## Fermi velocity and mean nearest-neighbour distance of crystals that contain magnesium

For 10 crystals that contain magnesium, the table gives the Fermi velocity and mean nearest-neighbour distance as calculated in GPAW 26.7.0 at the r2SCAN level.

| crystal | mean Fermi velocity (×10⁵ m/s) | mean nearest-neighbour distance (Å) |
|---|---|---|
| MgB (P6_3/mmc) | 11.2 | 2.062 |
| MgAlIr2 (Heusler) | 10.3 | 2.627 |
| LiMgCd (half-Heusler) | 9.7 | 2.795 |
| LiMg2Zn (Heusler) | 11.5 | 2.853 |
| MgGeSb2 (R-3m) | 7.5 | 2.893 |
| MgZnTe2 (R-3m) | 4.1 | 2.903 |
| LiMg (P4/mmm) | 9.8 | 2.979 |
| LiMg2Tl (Heusler) | 7.2 | 2.988 |
| BaMg2Pb (P4/mmm) | 5.5 | 3.343 |
| SrMg (CsCl type) | 5.3 | 3.638 |

Crystals with a higher Fermi velocity mostly have a smaller mean nearest-neighbour distance. LiMg2Zn and MgAlIr2 go against this tendency. LiMg2Zn has the higher Fermi velocity (11.5 ×10⁵ m/s against 10.3 ×10⁵ m/s), yet its mean nearest-neighbour distance is larger: 2.853 Å against 2.627 Å.